The 8 crystals that contain tellurium in this table are compared by effective electron mass, effective hole mass and band gap. The calculations used LDA and were run in GPAW 26.7.0 with local orbitals. The structures were not relaxed with the method used here but were obtained earlier with r2SCAN+rVV10.

```
crystal     structure  electron mass (mₑ)  hole mass (mₑ)  band gap (eV)
ScGe2SbTe5       P3m1                0.21           0.156           0.43
Ge4TeSe2S          Pm                0.34           0.749           0.74
Pb4TeSe2S          Pm                0.26           0.184           0.36
GeBi4Te6S       P-3m1                0.20           0.170           0.43
Ge4Te2SeS          Pm                0.21           0.503           0.31
GeAs4Te6S       P-3m1                0.15           0.272           0.36
Pb8Te3Se4S         Pm                0.13           0.131           0.31
Ge3SnTeSe3         Pm                0.41           0.356           0.52
```

With some exceptions, the crystals with larger effective electron masses are also those with larger band gaps. The tendency does not hold for Pb4TeSe2S and GeBi4Te6S. The effective electron mass of Pb4TeSe2S, 0.26 mₑ, is larger than that of GeBi4Te6S, 0.20 mₑ, but its band gap, 0.36 eV, is smaller than the 0.43 eV of GeBi4Te6S.